## The volume per atom, transverse speed of sound and minimum optical phonon frequency of crystals that contain platinum, calculated

Listed below are 18 crystals that contain platinum with their volume per atom, transverse speed of sound and minimum optical phonon frequency. All values were calculated with EAM, using LAMMPS.

\begin{tabular}{lrrr}
\hline
crystal & volume per atom (Å³) & transverse speed of sound (km/s) & min. optical phonon at Γ (cm⁻¹) \\
\hline
PtW2 (fluorite) & 19.14 & 1.397 & 144.31 \\
Ta3Pt (Pm-3n) & 18.12 & 1.739 & 68.75 \\
Ag3Pt (P6\_3/mmc) & 16.07 & 1.771 & 62.91 \\
Fe2Pd9Pt (P4/mmm) & 14.22 & 2.202 & 69.50 \\
AlCuPt2 (I-4m2) & 13.97 & 2.058 & 117.31 \\
FePd2Pt (Pmmm) & 13.84 & 2.152 & 91.67 \\
Cu3AgPt2 (P3m1) & 13.45 & 1.792 & 32.88 \\
CoNiPt2 (Pmmm) & 12.75 & 1.919 & 72.95 \\
Co3NiPt (P3m1) & 12.72 & 1.691 & 108.79 \\
Fe3Ni4Pd2Pt3 (Pmm2) & 12.56 & 2.009 & 74.58 \\
Co3Pt2 (C2/m) & 12.46 & 1.961 & 100.62 \\
CoCuPt (P3m1) & 12.43 & 1.881 & 75.39 \\
Co2Ni6Pd3Pt (Pmm2) & 12.30 & 2.262 & 75.55 \\
Co5CuPt2 (P3m1) & 12.03 & 1.999 & 35.15 \\
CoNiCuPt (Pmmm) & 11.71 & 2.096 & 145.99 \\
NiCu2Pt (P4/mmm) & 11.69 & 2.088 & 144.87 \\
Fe6CoPt (Amm2) & 11.50 & 2.829 & 97.10 \\
Co6NiPt (Pmm2) & 11.39 & 2.386 & 75.27 \\
\hline
\end{tabular}

Knowing the volume per atom of a crystal in this table says little about its minimum optical phonon frequency.